### The minimum direct gap and volume per atom of crystals that contain selenium

The table lists the minimum direct gap and volume per atom of 14 crystals that contain selenium. The values were calculated with HSE06 in VASP.

```
crystal               minimum direct gap (eV)  volume per atom (Å³)
BeSe (NiAs type)                         3.33                14.563
BeSe (zinc blende)                       5.48                17.008
Cu2SiSeS2 (Imm2)                         1.41                18.856
AlAgSe2 (P3m1)                           2.01                21.410
AlAgSeS (I2_12_12_1)                     2.75                22.968
Ga2CuAgSe4 (I-4)                         1.35                23.557
CaSe (CsCl type)                         1.57                24.052
ZnHgSeS (P3m1)                           1.23                24.542
AlGaAg2Se4 (I-4)                         1.89                24.924
Ca5TeSe4 (I4/m)                          3.35                27.523
LaLuSe3 (Pnma)                           2.94                27.586
CdSe (wurtzite)                          1.57                29.035
NbAu3Te3Se (R3m)                         1.92                30.485
Na2Se (Pn-3m)                            2.28                40.797
```

In this table, the volume per atom and the minimum direct gap show no clear relation. The smallest minimum direct gap is found for ZnHgSeS, with 1.23 eV. The largest is found for BeSe (zinc blende), with 5.48 eV.